Calculated volume per atom and density of states near the Fermi level for crystals of three elements

For 6 crystals of three elements, the volume per atom and density of states near the Fermi level were calculated with WC in ABINIT 10.8.3. The results are given below.

| crystal | volume per atom (Å³) | DOS within 0.2 eV of the Fermi level (states/eV per atom) |
|---|---|---|
| AgOsS3 (R3c) | 17.50 | 0.667 |
| NbSiC2 (P6_3mc) | 12.15 | 0.415 |
| LiGa2Ru (Heusler) | 13.49 | 0.409 |
| HfNbC2 (P4/mmm) | 11.64 | 0.299 |
| Ga2RhRu (Heusler) | 13.44 | 0.284 |
| HfTaC2 (P4/mmm) | 11.56 | 0.269 |

AgOsS3 shows the largest volume per atom in the table (17.50 Å³). The smallest volume per atom belongs to HfTaC2 (11.56 Å³). Crystals with a larger volume per atom tend to have a higher density of states near the Fermi level as well, though not without exception. LiGa2Ru is an exception to this: its volume per atom is larger than that of NbSiC2 (13.49 Å³ against 12.15 Å³), yet its density of states near the Fermi level is lower (0.409 states/eV per atom against 0.415 states/eV per atom). The 3 crystals that contain carbon have a mean volume per atom of 11.78 Å³, against 14.81 Å³ for the others.